Table of band gap, mean nearest-neighbour distance and ionisation energy for films that contain sulfur

Below are band gap, mean nearest-neighbour distance and ionisation energy of 8 films that contain sulfur. All values were calculated with PBEsol using GPAW 26.7.0.

| crystal | crystal structure | film | band gap (eV) | mean nearest-neighbour distance (Å) | ionisation energy (eV) |
|---|---|---|---|---|---|
| RbLiS(100) | P4/nmm | 6.5 Å | 2.0 | 2.69 | 4.0 |
| Sn2Pb3S5(010) | C2/m | 11.7 Å | 0.9 | 2.64 | 4.3 |
| BaZnSO(100) | Cmcm | 5.9 Å | 2.0 | 2.21 | 4.6 |
| Sn2PbS3(11-20) | P-3m1 | 4.1 Å | 1.4 | 2.63 | 4.8 |
| Al2CS(11-20) | P3m1 | 6.9 Å | 1.5 | 1.99 | 4.9 |
| Ga2SeS(100) | Pmn2_1 | 5.6 Å | 0.3 | 2.33 | 5.4 |
| Zn4Te2SeS(11-20) | P3m1 | 4.1 Å | 2.8 | 2.39 | 5.8 |
| CaSO4(110) | F-43m | 9.0 Å | 4.2 | 1.59 | 6.7 |

The ionisation energy and the mean nearest-neighbour distance tend to move in opposite directions across the table. The trend breaks for Zn4Te2SeS(11-20) and BaZnSO(100). Although the ionisation energy of Zn4Te2SeS(11-20) is higher, at 5.8 eV against 4.6 eV, its mean nearest-neighbour distance of 2.39 Å is larger than the 2.21 Å of BaZnSO(100).